The table below lists formation energy and band gap for 8 crystals that contain tellurium. All values are calculated, using PBEsol in VASP 6.6.1.

```
crystal               formation energy (eV/atom)  band gap (eV)
MgZnCd2TeS3 (P1)                          -0.744           1.34
Hf2Te2H3F (Fmmm)                          -0.631           0.00
KCuTe (P6_3/mmc)                          -0.556           0.66
CdHg4Te5 (R3m)                            -0.190           0.00
Ag2TeO3 (C2/m)                            -0.499           0.93
MoTe3O12 (Pmmm)                           -1.073           0.00
CdPb2Te3 (C2)                             -0.321           0.64
Ge2Sn2TeSe3 (P4/mmm)                      -0.252           0.00
```

There is no clear trend between formation energy and band gap in these crystals.